We report the elastic constant C12, Poisson's ratio, elastic constant C44 and density of 13 crystals of space group Pm-3m. Every value results from a calculation with CHGNet 0.3.0 in the chgnet package.

```
crystal,C12 (GPa),Poisson's ratio,C44 (GPa),density (g/cm³)
HfRh3B,177.6,0.41,28.9,11.8
Sr3BiN,25.9,0.39,6.3,5.6
Ca3PbO,52.0,0.36,20.8,4.9
CeRh3B,172.1,0.45,13.4,10.0
Mg3NiO4,97.8,0.28,77.9,4.3
LaRh3B,125.5,0.44,10.6,9.6
Se,68.0,0.44,4.9,6.0
Sr3BiP,11.3,0.37,2.9,4.4
Sr3PbO,38.1,0.36,14.5,5.7
Ba3PbO,23.6,0.37,6.7,6.2
NdRh3B,113.4,0.42,15.0,9.9
Mg3CuO4,111.2,0.30,80.7,4.3
Sr3BiAs,6.7,0.33,3.9,4.6
```

The density and the Poisson's ratio follow a common trend: where the density is higher, the Poisson's ratio is usually higher too. Compared with LaRh3B, HfRh3B has a higher density (11.8 g/cm³ against 9.6 g/cm³), yet a lower Poisson's ratio (0.41 against 0.44), contrary to the trend. Ca3PbO and Sr3BiP form another exception. Ca3PbO has the higher density (4.9 g/cm³ versus 4.4 g/cm³), yet its Poisson's ratio is lower (0.36 versus 0.37).